## Results for crystals of three elements: density, mean nearest-neighbour distance and formation energy

The table lists 10 crystals of three elements together with their density, mean nearest-neighbour distance and formation energy. All values were calculated with PBE in GPAW.

\begin{tabular}{lrrrr}
\hline
crystal & structure & density (g/cm³) & mean nearest-neighbour distance (Å) & formation energy (eV/atom) \\
\hline
Mn6AlIn & Pm-3 & 7.83 & 2.27 & 0.2003 \\
Si7GeC2 & Cm & 3.01 & 2.03 & 0.1867 \\
V6AlAs & Pm-3 & 6.19 & 2.44 & -0.2955 \\
Ti6GaSb & P-6m2 & 5.80 & 2.88 & -0.3287 \\
TaNbS5 & I4mm & 2.99 & 2.33 & -0.5401 \\
TaMoN2 & P-6 & 11.27 & 2.07 & -0.6112 \\
Pb2PF & R-3m & 8.22 & 2.86 & -0.8166 \\
K2SeBr6 & Fm-3m & 3.48 & 2.86 & -0.9975 \\
Zr4CN3 & Pm-3m & 7.08 & 2.31 & -1.5922 \\
W3MoO12 & R-3 & 6.23 & 1.91 & -2.0514 \\
\hline
\end{tabular}

For the mean nearest-neighbour distance, the two ends of the range are Ti6GaSb and W3MoO12. Ti6GaSb sits at the top with 2.88 Å, and W3MoO12 sits at the bottom with 1.91 Å. Put the density column next to the mean nearest-neighbour distance column and no pattern appears. In this set there is no clear link between them. V6AlAs has a density of 6.19 g/cm³ and W3MoO12 one of 6.23 g/cm³, so the two are nearly equal in this respect. Their mean nearest-neighbour distance tells a different story: 2.44 Å for V6AlAs, 1.91 Å for W3MoO12.